**Calculated lattice parameter a, lattice parameter b and band gap of crystals of space group Immm that contain nitrogen**

For 6 crystals of space group Immm that contain nitrogen, we report the lattice parameter a, lattice parameter b and band gap as obtained from calculations with LAK, run in VASP 6.6.1. No calculation is needed for the mean atomic mass, which is obtained from the composition given by the formula.

\begin{tabular}{lrrrr}
\hline
crystal & mean atomic mass (u) & a (Å) & b (Å) & band gap (eV) \\
\hline
Zr2Ti2NbN5 & 44 & 3.16 & 4.478 & 0.0 \\
YSc4N5 & 34 & 3.26 & 4.637 & 0.6 \\
Y2ScN3 & 44 & 3.39 & 4.831 & 0.7 \\
ScIn2N3 & 53 & 3.29 & 4.683 & 1.4 \\
ScAl2N3 & 23 & 2.97 & 4.321 & 2.0 \\
ScGa2N3 & 38 & 3.06 & 4.458 & 2.3 \\
\hline
\end{tabular}

The lattice parameter b and the lattice parameter a put the crystals in an identical order throughout the table.